**Calculated minimum direct gaps of crystals that contain oxygen**

For 13 crystals that contain oxygen we tabulate the minimum direct gaps. These are computed results, obtained with HSE06@PBE using GPAW. The geometries used here come from an earlier relaxation with LDA. The column of mean atomic masses needs no calculation, since it comes straight from the formula.

```
crystal           structure  mean atomic mass (u)  minimum direct gap (eV)
TaPb2BiO6              I4/m                  90.0                      2.8
LaYO3                 P-3m1                  55.2                      5.7
TaSbO5                   Pm                  54.7                      4.0
MgHf2ZnO6                R3                  54.3                      6.7
TaGaO4                   P1                  52.4                      5.9
ZrGeO3     cubic perovskite                  42.4                      3.0
Ca2TaAlO6            P4/mmm                  38.4                      4.2
MgSnO3                  R-3                  38.2                      4.8
ZrGeO4                 Pmmn                  38.0                      2.8
Ga2O3                    Cc                  37.5                      4.5
TaNbB2O8              I-4m2                  35.3                      5.3
Li2TeO3                  Cc                  31.6                      4.2
Li2SeO3                  Cc                  23.5                      5.4
```

Knowing the mean atomic mass of a crystal here tells us little about its minimum direct gap. These results do not tell us which of the crystals can be made. Some of them exist only on paper.